## Crystals of space group Cm and their calculated band gap, density and volume per atom

For 12 crystals of space group Cm, we calculated the band gap, density and volume per atom with r2SCAN+D3(BJ)-ATM, using the unnamed code. The results are collected in the table below.

```
crystal    band gap (eV)  density (g/cm³)  volume per atom (Å³)
ScAlGa2O6           4.05             4.77                 10.71
ZrHfTi2O8           3.81             5.17                 13.20
Ga2SiGeO7           3.63             4.87                 10.93
In2SiGeO7           3.23             5.39                 12.38
ScAlGa4N6           2.88             5.18                 11.61
Mg3Zn5Te8           2.06             4.90                 30.09
Al7AsP6             1.81             2.58                 20.66
Ga7AsP6             1.76             4.36                 20.37
In7AsP6             0.92             4.89                 25.84
NbReMoS6            0.60             5.70                 18.37
NbMoSe4             0.00             6.56                 21.30
Hg3SeS2             0.00             7.68                 26.84
```

In general, the volume per atom is smaller where the band gap is larger, with some exceptions. Compared with NbReMoS6, Mg3Zn5Te8 has a larger band gap (2.06 eV versus 0.60 eV) but a volume per atom that is larger (30.09 Å³ versus 18.37 Å³), contrary to the general tendency. Taking only the 4 crystals that contain oxygen, the mean band gap comes to 3.68 eV. Over all other entries it is 1.25 eV. In the series Al7AsP6 1.81 eV, Ga7AsP6 1.76 eV, In7AsP6 0.92 eV, only one element changes, moving down a group of the periodic table, and the band gap falls at each step.